Calculations with PBEsol in VASP were carried out for 17 crystals of space group F-43m. The table gives the resulting elastic constant C12 and minimum optical phonon frequency.

```
crystal,C12 (GPa),min. optical phonon at Γ (cm⁻¹)
LuYCuOs,92.21,103
TiAlAgIr,175.03,88
BaSrHfGeO6,111.59,78
GeSn5N8,131.19,93
Li2InNi,55.13,161
Mg4SiSnO8,117.83,163
Na2AuSn,36.27,68
ZrAl2Ru,151.98,161
Mg2AlPd,82.98,118
MgZrTlIr,132.53,118
MgZrAlIr,128.58,151
TiNi4SiO8,159.56,153
InCu4Au,118.51,74
Hf5GeN8,163.72,61
AlNiAg2,143.30,138
Li2CuPb,42.32,126
LiCdPdSn,79.47,122
```

The table does not suggest any clear connection between the elastic constant C12 and the minimum optical phonon frequency. A similar elastic constant C12 does not imply a similar minimum optical phonon frequency: Mg4SiSnO8 (117.83 GPa) and InCu4Au (118.51 GPa) have values of the minimum optical phonon frequency of 163 cm⁻¹ and 74 cm⁻¹. Calculations of this kind do not establish whether all of these crystals can be made, and some of them exist only on paper.